### Electron affinity, energy above the bulk and ionisation energy in a set of single layers

We calculated the electron affinity, energy above the bulk and ionisation energy of 20 single layers with rVV10 in the unnamed plane-wave code, and the table collects the results.

```json
[
  {"crystal": "MnNiBr2Cl2", "electron affinity (eV)": 5.691, "energy above the bulk (J/m²)": 0.260, "ionisation energy (eV)": 5.9},
  {"crystal": "CrH2O2", "electron affinity (eV)": 2.625, "energy above the bulk (J/m²)": 0.843, "ionisation energy (eV)": 2.8},
  {"crystal": "PdPtTe4O10", "electron affinity (eV)": 4.147, "energy above the bulk (J/m²)": 0.857, "ionisation energy (eV)": 4.3},
  {"crystal": "SbS2", "electron affinity (eV)": 3.613, "energy above the bulk (J/m²)": 0.558, "ionisation energy (eV)": 4.9},
  {"crystal": "GeSnI2Br2", "electron affinity (eV)": 4.404, "energy above the bulk (J/m²)": 0.257, "ionisation energy (eV)": 6.0},
  {"crystal": "Bi3SbTe6", "electron affinity (eV)": 4.638, "energy above the bulk (J/m²)": 0.421, "ionisation energy (eV)": 5.5},
  {"crystal": "Nb2S5", "electron affinity (eV)": 5.801, "energy above the bulk (J/m²)": 0.277, "ionisation energy (eV)": 6.7},
  {"crystal": "HfTiSe2S2", "electron affinity (eV)": 5.569, "energy above the bulk (J/m²)": 0.396, "ionisation energy (eV)": 5.7},
  {"crystal": "CrSiTe3", "electron affinity (eV)": 4.584, "energy above the bulk (J/m²)": 0.367, "ionisation energy (eV)": 5.1},
  {"crystal": "GeS", "electron affinity (eV)": 3.374, "energy above the bulk (J/m²)": 0.520, "ionisation energy (eV)": 5.1},
  {"crystal": "Al2Si4O11", "electron affinity (eV)": 2.924, "energy above the bulk (J/m²)": 0.256, "ionisation energy (eV)": 7.1},
  {"crystal": "AgNO2", "electron affinity (eV)": 5.328, "energy above the bulk (J/m²)": 0.567, "ionisation energy (eV)": 6.5},
  {"crystal": "SiS2", "electron affinity (eV)": 5.255, "energy above the bulk (J/m²)": 0.361, "ionisation energy (eV)": 6.6},
  {"crystal": "In2Bi2Sb2Te9", "electron affinity (eV)": 4.948, "energy above the bulk (J/m²)": 0.437, "ionisation energy (eV)": 5.3},
  {"crystal": "BN", "electron affinity (eV)": 1.325, "energy above the bulk (J/m²)": 0.384, "ionisation energy (eV)": 5.8},
  {"crystal": "SnTe", "electron affinity (eV)": 3.559, "energy above the bulk (J/m²)": 0.484, "ionisation energy (eV)": 4.4},
  {"crystal": "PdN2O6", "electron affinity (eV)": 5.650, "energy above the bulk (J/m²)": 0.362, "ionisation energy (eV)": 7.2},
  {"crystal": "ZrS3", "electron affinity (eV)": 4.966, "energy above the bulk (J/m²)": 0.384, "ionisation energy (eV)": 6.2},
  {"crystal": "Hf2TiSe4S2", "electron affinity (eV)": 5.465, "energy above the bulk (J/m²)": 0.392, "ionisation energy (eV)": 5.7},
  {"crystal": "CaCl2O4", "electron affinity (eV)": 2.291, "energy above the bulk (J/m²)": 0.361, "ionisation energy (eV)": 5.0}
]
```

Crystals with a higher ionisation energy mostly have a lower energy above the bulk. AgNO2 and CaCl2O4 go against this tendency: AgNO2 has the higher ionisation energy (6.5 eV against 5.0 eV), yet its energy above the bulk, 0.567 J/m², is higher than that of CaCl2O4, 0.361 J/m².

The 6 crystals that contain oxygen have a mean energy above the bulk of 0.541 J/m², the others one of 0.393 J/m². The highest energy above the bulk belongs to PdPtTe4O10, at 0.857 J/m². The lowest belongs to Al2Si4O11, at 0.256 J/m².